The table below lists the surface energy, work function and mean nearest-neighbour distance of 9 films that contain carbon, all calculated with PBEsol in VASP 6.6.1.

| crystal | crystal structure | film | surface energy (J/m²) | work function (eV) | mean nearest-neighbour distance (Å) |
|---|---|---|---|---|---|
| Hf2SiC(100) | Imm2 | 9.3 Å | 1.986 | 3.893 | 2.1784 |
| HfTiC(010) | Cmmm | 15.3 Å | 2.686 | 3.531 | 2.1534 |
| TaNbC2(110) | P4/mmm | 8.9 Å | 1.764 | 3.598 | 2.1276 |
| Ti2WMoC4(010) | C2/m | 6.1 Å | 3.307 | 4.250 | 2.0519 |
| Ti4CN(100) | I-4m2 | 6.2 Å | 2.059 | 3.558 | 2.0331 |
| Si3C(11-20) | R3m | 9.9 Å | 0.969 | 4.744 | 2.0002 |
| Ga4C3(11-20) | R-3m | 5.1 Å | 1.582 | 4.437 | 1.9568 |
| Ga2CO(11-20) | P3m1 | 9.9 Å | 1.183 | 4.974 | 1.9263 |
| NbSi3C4(11-20) | P3m1 | 4.7 Å | 2.389 | 4.629 | 1.8497 |

The work functions range from 3.531 eV for HfTiC(010) to 4.974 eV for Ga2CO(11-20). The mean nearest-neighbour distances and work functions broadly run against each other: where the mean nearest-neighbour distance is larger, the work function is mostly smaller.

A case that does not fit is the comparison of Hf2SiC(100) (mean nearest-neighbour distance 2.1784 Å, work function 3.893 eV) with Ti4CN(100) (mean nearest-neighbour distance 2.0331 Å, work function 3.558 eV), where the larger mean nearest-neighbour distance is accompanied by a larger work function. A mean work function of 3.780 eV is found for the 3 crystals that contain titanium, against 4.379 eV for all other entries.